Computed values of effective hole masses for crystals that contain silicon

I used GPAW 26.7.0 with PBE to calculate the effective hole masses for 6 crystals that contain silicon. The table gives the values I obtained. All structures were taken from an earlier relaxation with LDA. The column with the mean atomic mass only depends on the formula, so it is not a calculated result.

\begin{tabular}{lrrr}
\hline
crystal & structure & hole mass (mₑ) & mean atomic mass (u) \\
\hline
Si7Ge3 & Cm & 0.190 & 41.45 \\
Si5SnC6 & P3m1 & 0.623 & 27.60 \\
SiGeSn2O8 & Immm & 1.350 & 38.84 \\
TiSiN2O & Cc & 1.966 & 23.99 \\
Si2N2O & Cmc2\_1 & 2.328 & 20.04 \\
Si2CO6 & C2 & 2.659 & 18.24 \\
\hline
\end{tabular}

There is a rough trend in the table. The crystals with a higher mean atomic mass usually have a smaller effective hole mass. An example that breaks the pattern is SiGeSn2O8 compared with Si5SnC6. Its mean atomic mass (38.84 u) is higher than that of Si5SnC6 (27.60 u), and still its effective hole mass (1.350 mₑ) is larger than the 0.623 mₑ of Si5SnC6. I found the largest effective hole mass for Si2CO6, at 2.659 mₑ, while the smallest belongs to Si7Ge3, at 0.190 mₑ.